### Table of minimum optical phonon frequency, elastic constant C44, longitudinal speed of sound and elastic constant C12 for crystals of space group R-3m

The table below lists minimum optical phonon frequency, elastic constant C44, longitudinal speed of sound and elastic constant C12 for 11 crystals of space group R-3m. All values were calculated with SevenNet-l3i5 in SevenNet 0.13.0.

| crystal | min. optical phonon at Γ (cm⁻¹) | C44 (GPa) | longitudinal speed of sound (km/s) | C12 (GPa) |
|---|---|---|---|---|
| Cu3Ag2 | 44.7 | 26.2 | 4.1 | 100.4 |
| Ti2Al3 | 50.0 | 16.9 | 5.2 | 73.4 |
| AlInTe2 | 51.6 | 16.3 | 3.0 | 19.0 |
| AlIn4N5 | 68.9 | 81.5 | 6.2 | 135.8 |
| Co2Ni2Pd | 71.0 | 69.5 | 5.6 | 138.0 |
| TiMo2B6 | 83.8 | 66.4 | 7.9 | 245.0 |
| FeCoSi4 | 88.8 | 26.7 | 6.4 | 162.7 |
| Hf3TiC4 | 90.8 | 188.2 | 6.6 | 126.9 |
| Al2Co3Cu3 | 102.0 | 38.8 | 5.6 | 145.6 |
| ScAuO2 | 102.5 | 18.8 | 4.7 | 76.8 |
| Nb2BC | 187.0 | 240.8 | 8.3 | 175.6 |

For longitudinal speed of sound, Nb2BC is at the top with 8.3 km/s. AlInTe2 is at the bottom with 3.0 km/s. Crystals with a higher elastic constant C12 mostly have a higher longitudinal speed of sound as well. It is a tendency, not a strict rule. Al2Co3Cu3 is one case that doesn't fit. Its elastic constant C12 of 145.6 GPa is higher than the 126.9 GPa of Hf3TiC4. Its longitudinal speed of sound of 5.6 km/s is lower than the 6.6 km/s of Hf3TiC4.